# Comparing crystals of space group F-43m that contain oxygen by band gap and mean nearest-neighbour distance

Here the calculated band gap and mean nearest-neighbour distance are shown for 11 crystals of space group F-43m that contain oxygen. The values come from PBEsol calculations carried out in GPAW.

```
crystal     band gap (eV)  mean nearest-neighbour distance (Å)
SiPb6O8              2.09                                 2.00
BaSrTiNbO6           0.00                                 2.16
BaNaCePO6            1.39                                 2.01
Co5O8                0.00                                 1.86
TiSiO4               4.11                                 1.66
KBaZrNbO6            2.28                                 2.18
ZnSeO4               0.00                                 1.88
MgZnCo4O8            0.63                                 1.91
CaFePbBiO6           0.00                                 2.10
NaHfNbPbO6           2.60                                 2.16
MnIn4FeO8            0.00                                 2.08
```

Looking at the mean nearest-neighbour distance column, KBaZrNbO6 comes out on top with 2.18 Å and TiSiO4 at the bottom with 1.66 Å. For these crystals, the band gap does not follow the mean nearest-neighbour distance in any clear way. For BaSrTiNbO6 the mean nearest-neighbour distance is 2.16 Å, and for KBaZrNbO6 it is 2.18 Å, which is almost the same. The band gap, on the other hand, is 0.00 eV for BaSrTiNbO6 and 2.28 eV for KBaZrNbO6.